Formation energy and band gap for crystals that contain oxygen

Here we look at 12 crystals that contain oxygen. Their formation energy and band gap were calculated with PBE, using Quantum ESPRESSO, and are collected in the table.

```
crystal,structure,formation energy (eV/atom),band gap (eV)
InCu3O2,Pmma,-0.394,0.0
Cs2BiSbO4,C2,-1.406,2.3
V3MnAg2O8,R3m,-1.650,0.4
Sr2Fe2O5,P4/mmm,-2.029,0.0
ScTaPb2O6,P4/mmm,-2.326,2.1
Ba2TaRuO6,Fm-3m,-2.457,0.0
La2VFeO6,P4/mmm,-2.622,0.0
TaAlO4,P-4m2,-2.704,3.0
Sr4Nb2O9,P-3m1,-2.874,3.0
ZrSiO4,F222,-2.946,4.9
ZrTi3O8,Pm,-3.110,2.9
RbLaZr2O6,Amm2,-3.177,3.2
```

On the whole, the band gap decreases as the formation energy increases. A case that runs against it is Cs2BiSbO4, whose formation energy of -1.406 eV/atom exceeds the -2.622 eV/atom of La2VFeO6, while its band gap of 2.3 eV is larger than the value for La2VFeO6, 0.0 eV. A mean band gap of 3.7 eV is found for the 3 crystals that contain zirconium, and one of 1.2 eV for the rest.